Distance to the site's neighbours and change in volume per atom across bismuth-doped crystals

What the table holds is the distance to the site's neighbours and change in volume per atom of 13 bismuth-doped crystals, and every value comes from a PBEsol calculation run in VASP.

\begin{tabular}{lrrrr}
\hline
crystal & crystal structure & defect & mean distance to neighbours (Å) & change in volume (\%) \\
\hline
CdPbSe2 & P6\_3mc & Bi-doped, cell of 32 atoms & 2.776 & -0.440 \\
SnPbTe2 & P4/mmm & Bi-doped, cell of 32 atoms & 3.160 & -0.307 \\
Sn2Pb3Se3S2 & Cm & Bi-doped, cell of 30 atoms & 2.914 & -0.303 \\
ZnCd2HgTe4 & P3m1 & Bi-doped, cell of 32 atoms & 2.768 & 0.197 \\
LiScTe4 & P2\_1/c & Bi-doped, cell of 24 atoms & 2.974 & 0.436 \\
Si2Sn & Pm & Bi-doped, cell of 24 atoms & 2.751 & 0.867 \\
SnGeSiC & P3m1 & Bi-doped, cell of 36 atoms & 2.457 & 1.452 \\
Si4Ge & Imm2 & Bi-doped, cell of 30 atoms & 2.660 & 1.891 \\
SnSiO4 & Cmmm & Bi-doped, +2\% biaxial strain in the (001) plane, cell of 24 atoms & 2.171 & 1.968 \\
Rh3Sn2S2 & R-3m & Bi-doped, cell of 28 atoms & 2.657 & 2.026 \\
Zn4HgS5 & R3m & Bi-doped, cell of 30 atoms & 2.809 & 2.420 \\
Ba2HfTiO6 & Fm-3m & Bi-doped, cell of 40 atoms & 2.137 & 4.062 \\
SiC & P6\_3mc & Bi-doped, cell of 32 atoms & 2.151 & 4.133 \\
\hline
\end{tabular}

On the whole, change in volume per atom and distance to the site's neighbours pull in opposite directions, in the sense that crystals whose change in volume per atom is larger mostly have a smaller distance to the site's neighbours. One exception is Bi-doped Zn4HgS5 against Bi-doped SnGeSiC: Bi-doped Zn4HgS5 has the larger change in volume per atom (2.420 % against 1.452 %), yet its distance to the site's neighbours is larger, 2.809 Å against 2.457 Å.

A further pair goes against the trend. Comparing Bi-doped LiScTe4 with Bi-doped CdPbSe2, the change in volume per atom is 0.436 % against -0.440 %, so Bi-doped LiScTe4 has the larger change in volume per atom, while its distance to the site's neighbours comes out larger: 2.974 Å against 2.776 Å. Here's one grouping: 3 crystals that contain lead, with a mean change in volume per atom of -0.350 %, and the others, with a mean of 1.945 %.